Table of Poisson's ratio, bulk modulus and longitudinal speed of sound, calculated with PBE in VASP, covering 13 crystals that contain molybdenum. The mean atomic mass needs no calculation beyond the formula.

| crystal | structure | Poisson's ratio | mean atomic mass (u) | bulk modulus (GPa) | longitudinal speed of sound (km/s) |
|---|---|---|---|---|---|
| TiMoN2 | P6_3/mmc | 0.22 | 43 | 304.70 | 8.977 |
| MoTeO6 | P4mm | 0.24 | 40 | 162.35 | 7.966 |
| W2MoO9 | Cmmm | 0.24 | 51 | 171.05 | 7.631 |
| WMoSi4 | P2_1/m | 0.16 | 65 | 211.91 | 7.577 |
| Nb3MoN4 | Pm-3m | 0.34 | 54 | 314.05 | 7.399 |
| Ta3MoC4 | Pm-3m | 0.23 | 86 | 326.73 | 6.889 |
| CoRu2Mo | P4/mmm | 0.27 | 89 | 284.39 | 6.675 |
| RuMoSi | half-Heusler | 0.34 | 75 | 212.22 | 6.403 |
| TiRu2Mo | P4/mmm | 0.31 | 86 | 245.23 | 6.269 |
| NbMo | CsCl type | 0.33 | 94 | 217.19 | 5.902 |
| NiMoSi | half-Heusler | 0.39 | 61 | 178.31 | 5.836 |
| WMo | Cmme | 0.29 | 140 | 282.12 | 5.636 |
| TiTaMo2 | P4/mmm | 0.42 | 105 | 196.21 | 4.770 |

TiTaMo2 has the highest Poisson's ratio, at 0.42. WMoSi4 has the lowest, at 0.16. On the whole, crystals with a higher Poisson's ratio have a lower longitudinal speed of sound, though not without exception. Nb3MoN4 goes against this: its Poisson's ratio is higher than that of WMo (0.34 against 0.29), yet its longitudinal speed of sound of 7.399 km/s is higher than the 5.636 km/s of WMo. MoTeO6 and WMoSi4 also go against the trend. MoTeO6 has the higher Poisson's ratio (0.24 against 0.16), yet its longitudinal speed of sound is higher (7.966 km/s against 7.577 km/s). Taking only the 3 crystals that contain tungsten gives a mean Poisson's ratio of 0.23. All other entries give 0.31.